The table below lists the Fermi velocity and Poisson's ratio of 13 crystals of three elements, all calculated with PBEsol in VASP.

| crystal | structure | mean Fermi velocity (×10⁵ m/s) | Poisson's ratio |
|---|---|---|---|
| Ti2GaC | R-3m | 4.3 | 0.223 |
| Zr2PC | P4/mmm | 7.1 | 0.227 |
| TaNbB2 | P4/mmm | 5.6 | 0.231 |
| Li2MgTl | Heusler | 10.2 | 0.231 |
| SrCuO2 | P4/mmm | 6.7 | 0.260 |
| AlFeMo | I4mm | 2.9 | 0.277 |
| AlCoCu2 | P4/mmm | 3.6 | 0.305 |
| Al2TeC | P-4m2 | 4.4 | 0.307 |
| AlWN2 | P3m1 | 2.5 | 0.322 |
| TiVC2 | P-4m2 | 3.8 | 0.359 |
| IrMoSi | half-Heusler | 3.8 | 0.365 |
| TiTaMo2 | Heusler | 5.1 | 0.395 |
| Zn2AgAu | Heusler | 14.3 | 0.405 |

Zn2AgAu has the highest Poisson's ratio in the table, 0.405, and Ti2GaC the lowest Poisson's ratio, 0.223. As far as this table goes, the Poisson's ratio and the Fermi velocity seem to be unrelated. If the table is split in two, the 3 crystals that contain molybdenum average 0.346 in Poisson's ratio, while the remaining ones average 0.287.